Crystals that contain platinum: density of states near the Fermi level, degree of spin polarisation near the Fermi level and maximum atomic spin moment

The table lists the density of states near the Fermi level, degree of spin polarisation near the Fermi level and maximum atomic spin moment of 11 crystals that contain platinum. All values were calculated with r2SCAN in VASP 6.6.1. All calculations start from structures that PBEsol had already relaxed.

```
crystal      structure  DOS within 0.2 eV of the Fermi level (states/eV per atom)  degree of spin polarisation (%)  max. spin moment of an atom (μB)
Fe2Ni3PdPt2       Pmm2                                                        0.6                               55                             3.365
Al3CoPtRu         P4mm                                                        0.3                                5                             0.644
Co3PdPt2          P3m1                                                        0.8                               62                             2.114
CdFePtPb          P4mm                                                        0.7                               61                             2.969
FePt           WC type                                                        0.8                               61                             3.052
AlCoNiPt          Pmmm                                                        0.5                               52                             1.823
Co5Ni2Pt3         P3m1                                                        0.7                               53                             2.071
MnCoNi5Pt         Pmmm                                                        0.8                               63                             3.604
Co2PtRh           P2/m                                                        0.8                               56                             2.133
Fe3Ni2Pt          P3m1                                                        0.7                               66                             3.055
CoNi3PtGe         P3m1                                                        0.7                               42                             1.535
```

Sorting by degree of spin polarisation near the Fermi level roughly sorts the crystals by maximum atomic spin moment as well. Where the degree of spin polarisation near the Fermi level is higher, the maximum atomic spin moment is usually larger. Co3PdPt2 and Fe2Ni3PdPt2 run against this trend. Co3PdPt2 has the higher degree of spin polarisation near the Fermi level (62 % against 55 %). Yet its maximum atomic spin moment is smaller, at 2.114 μB against 3.365 μB. The 4 crystals that contain iron have a mean maximum atomic spin moment of 3.110 μB. For the others, the mean is 1.989 μB. The maximum atomic spin moment of MnCoNi5Pt is the largest in this set, at 3.604 μB. At the other end, Al3CoPtRu has a maximum atomic spin moment of 0.644 μB.